## Mean nearest-neighbour distance and density of states near the Fermi level for a set of elemental crystals

This table holds calculated mean nearest-neighbour distance and density of states near the Fermi level for 16 elemental crystals. The calculations used r2SCAN+SOC and were run in the unnamed code.

```
crystal  structure  mean nearest-neighbour distance (Å)  DOS within 0.2 eV of the Fermi level (states/eV per atom)
Pt             fcc                                2.787                                                        1.6
Pa          I4/mmm                                3.196                                                        2.1
Hf             bcc                                3.062                                                        1.9
Sn          I4/mmm                                3.316                                                        0.5
Zr             bcc                                3.101                                                        1.8
Na          I4/mmm                                3.658                                                        0.4
Ag             fcc                                2.901                                                        0.3
Nb            Fddd                                2.741                                                        1.1
Ti             bcc                                2.816                                                        2.2
K              bcc                                4.628                                                        0.7
Cd             hcp                                2.958                                                        0.2
V            Pm-3n                                2.452                                                        1.1
Rb             bcc                                4.971                                                        0.8
La             hcp                                3.718                                                        1.8
Sn         diamond                                2.843                                                        0.0
Na             bcc                                3.658                                                        0.4
```

For Rb the mean nearest-neighbour distance is 4.971 Å, the largest value here. For V it is 2.452 Å, the smallest value. Knowing the mean nearest-neighbour distance of a crystal here says little about its density of states near the Fermi level. Na (I4/mmm) and La have nearly the same mean nearest-neighbour distance, 3.658 Å and 3.718 Å. Their densities of states near the Fermi level differ clearly: 0.4 states/eV per atom against 1.8 states/eV per atom.